### Calculated lattice parameter c, maximum atomic spin moment and volume per atom of crystals of space group Pmma

Listed: lattice parameter c, maximum atomic spin moment and volume per atom of 9 crystals of space group Pmma. All values were calculated with PBE+U in VASP.

```
crystal,c (Å),max. spin moment of an atom (μB),volume per atom (Å³)
RbTa2CoO7,5.52,1.9,16.3
RbMn2InF10,6.82,4.0,14.2
EuMnIn4,7.79,6.8,25.0
RbV3F10,6.60,1.9,13.7
GdIn3AgRh,7.60,7.0,22.2
KScV2F10,6.49,1.9,13.7
EuAl4Pd,7.17,6.7,19.6
SrLuFe2O5,7.58,4.2,12.8
RbCrIn2F10,6.74,2.9,15.0
```

The lattice parameter c of EuMnIn4, 7.79 Å, is the largest lattice parameter c in the table. At the other end stands RbTa2CoO7 with 5.52 Å. Crystals with a larger maximum atomic spin moment mostly have a larger lattice parameter c as well. GdIn3AgRh and EuMnIn4 run against this. GdIn3AgRh has the larger maximum atomic spin moment (7.0 μB against 6.8 μB), but its lattice parameter c, 7.60 Å, is smaller than the 7.79 Å of EuMnIn4. The 4 crystals that contain rubidium have a mean lattice parameter c of 6.42 Å, the others one of 7.33 Å.